Each row gives one of 14 films that contain germanium. The columns hold the electron affinity and surface energy, as calculated with PBEsol in GPAW.

| crystal | crystal structure | film | electron affinity (eV) | surface energy (J/m²) |
|---|---|---|---|---|
| K2GeF6(10-10) | P-3m1 | 14.6 Å | 1.359 | 0.200 |
| Ca4SiGe(101) | P4/mmm | 16.4 Å | 2.293 | 0.535 |
| GeSnTe2(010) | Cm | 4.3 Å | 3.954 | 0.271 |
| GeTe(11-20) | R3m | 4.2 Å | 4.077 | 0.280 |
| MgGeAs2(010) | Pna2_1 | 12.6 Å | 4.161 | 0.539 |
| GeSe2(110) | Pa-3 | 4.8 Å | 4.173 | 0.215 |
| GeSe(11-20) | R3m | 21.5 Å | 4.272 | 0.386 |
| CdGeAs2(110) | I-42d | 16.8 Å | 4.423 | 0.589 |
| GeSnPb3C3(11-20) | P3m1 | 9.9 Å | 4.555 | 0.859 |
| Ge7C(010) | Cm | 7.6 Å | 4.559 | 0.888 |
| Al4GeO8(001) | C2/m | 7.6 Å | 4.801 | 1.494 |
| GeSnO4(001) | P-42_1m | 18.3 Å | 5.739 | 2.368 |
| GeO2(100) | P4_2/mnm | 4.4 Å | 6.051 | 1.065 |
| ZrGeO4(100) | Cmmm | 9.8 Å | 6.980 | 1.028 |

ZrGeO4(100) has the largest electron affinity in the table, at 6.980 eV. K2GeF6(10-10) has the smallest, at 1.359 eV. The surface energy and the electron affinity tend to rise together. Some crystals do not follow this. Compare Ca4SiGe(101) with GeSe2(110). The surface energy of Ca4SiGe(101) is higher, at 0.535 J/m² versus 0.215 J/m². Its electron affinity, at 2.293 eV versus 4.173 eV, is smaller all the same. MgGeAs2(010) and GeSe(11-20) form a further exception. MgGeAs2(010) has the higher surface energy, 0.539 J/m² against 0.386 J/m², yet its electron affinity is smaller, 4.161 eV against 4.272 eV.